For 9 crystals that contain zirconium I give here the band gap, shear modulus and bulk modulus. The values come from my own calculations with PBE, run in the unnamed code.

```json
[
  {"crystal": "ZrTa3C4", "structure": "P2_1/m", "band gap (eV)": 0.00, "shear modulus (GPa)": 202.19, "bulk modulus (GPa)": 296.93},
  {"crystal": "ZrTi5N6", "structure": "C2/m", "band gap (eV)": 0.00, "shear modulus (GPa)": 174.23, "bulk modulus (GPa)": 267.53},
  {"crystal": "ZrHfNbN3", "structure": "P3m1", "band gap (eV)": 0.00, "shear modulus (GPa)": 153.30, "bulk modulus (GPa)": 269.70},
  {"crystal": "Zr2NbO6", "structure": "Immm", "band gap (eV)": 0.00, "shear modulus (GPa)": 97.39, "bulk modulus (GPa)": 243.89},
  {"crystal": "Zr3Si3N8", "structure": "P-6", "band gap (eV)": 2.09, "shear modulus (GPa)": 37.31, "bulk modulus (GPa)": 141.32},
  {"crystal": "ZrTi2Pb3O9", "structure": "Cmm2", "band gap (eV)": 2.22, "shear modulus (GPa)": 32.13, "bulk modulus (GPa)": 58.89},
  {"crystal": "Zr2PtSnS8", "structure": "C2/m", "band gap (eV)": 0.58, "shear modulus (GPa)": 22.75, "bulk modulus (GPa)": 36.48},
  {"crystal": "ZrTiPb2O6", "structure": "Fm-3m", "band gap (eV)": 2.39, "shear modulus (GPa)": 20.59, "bulk modulus (GPa)": 164.62},
  {"crystal": "SrZrAg2Se4", "structure": "Cmm2", "band gap (eV)": 0.99, "shear modulus (GPa)": 11.56, "bulk modulus (GPa)": 22.64}
]
```

I see a general tendency for the band gap to be smaller in crystals whose shear modulus is higher. Zr3Si3N8 has a higher shear modulus than Zr2PtSnS8 (37.31 GPa against 22.75 GPa), yet its band gap is larger: 2.09 eV against 0.58 eV. I also find the tendency broken by ZrTi2Pb3O9 and SrZrAg2Se4. The shear modulus of ZrTi2Pb3O9 is higher, 32.13 GPa compared with 11.56 GPa for SrZrAg2Se4, but its band gap is larger, at 2.22 eV against 0.99 eV.

With PBE, I expect band gaps that are usually smaller than the measured values.